Distance to the site's neighbours and change in volume per atom of point defects in crystals that contain tellurium

Here are 7 point defects in crystals that contain tellurium, each with its distance to the site's neighbours and change in volume per atom as calculated with PET-MAD-S 1.6 in UPET 0.3.1.

| crystal | crystal structure | defect | mean distance to neighbours (Å) | change in volume (%) |
|---|---|---|---|---|
| Cd3HgTe4 | R3m | 6.25% As | 2.5805 | −1.495 |
| InTe | I4/mcm | 6.25% Se, +1% biaxial strain in the (001) plane | 2.6414 | −0.490 |
| AgInTe2 | P-4m2 | Ga-doped, cell of 32 atoms | 2.6662 | −1.272 |
| CdHgTeS | Pmm2 | I-doped, cell of 32 atoms | 3.1055 | 0.931 |
| PbTe | rock salt | Na-doped, cell of 32 atoms | 3.2841 | −0.629 |
| SnTe | rock salt | Br-doped, cell of 32 atoms | 3.2872 | 0.465 |
| SnPbTeS | R3m | I-doped, cell of 28 atoms | 3.3747 | 2.481 |

As a rule, a larger change in volume per atom comes with a larger distance to the site's neighbours here, with some exceptions. InTe with 6.25% Se and Ga-doped AgInTe2 are an exception. InTe with 6.25% Se has a larger change in volume per atom than Ga-doped AgInTe2 (−0.490 % and −1.272 %), but a smaller distance to the site's neighbours (2.6414 Å and 2.6662 Å). The range of change in volume per atom runs from −1.495 % for Cd3HgTe4 with 6.25% As up to 2.481 % for I-doped SnPbTeS.